# Data on films with (10-10) faces that contain oxygen: density of states near the Fermi level and work function

For 7 films with (10-10) faces that contain oxygen, the density of states near the Fermi level and work function given here were obtained from PBE calculations carried out with Quantum ESPRESSO.

```
crystal         crystal structure                     film  DOS within 0.2 eV of the Fermi level (states/eV per atom)  work function (eV)
Ti3CoO2(10-10)                  –  10 Å, Co at the surface                                                      0.382                 3.8
Ta2NbO6(10-10)              P-3m1                    6.3 Å                                                      0.416                 4.1
Hf2CO(10-10)                 R-3m                    5.6 Å                                                      0.495                 4.0
Zr2CO(10-10)                 R-3m                    4.7 Å                                                      0.671                 3.8
TiO(10-10)                  P-62m                    7.3 Å                                                      0.750                 3.5
Ti3AgO2(10-10)                  –  10 Å, Ag at the surface                                                      0.771                 3.6
Ti2O(10-10)                     –  10 Å, Ti at the surface                                                      1.249                 3.6
```

The work function and the density of states near the Fermi level tend to move in opposite directions: where the work function is larger, the density of states near the Fermi level is mostly lower. Hf2CO(10-10) and Ti3CoO2(10-10) go against this: Hf2CO(10-10) has the larger work function of the two (4.0 eV against 3.8 eV), yet its density of states near the Fermi level is higher (0.495 states/eV per atom against 0.382 states/eV per atom). Averaged over the 4 entries that contain titanium, the density of states near the Fermi level is 0.788 states/eV per atom, compared with 0.527 states/eV per atom for the rest. The density of states near the Fermi level ranges from 0.382 states/eV per atom for Ti3CoO2(10-10) up to 1.249 states/eV per atom for Ti2O(10-10).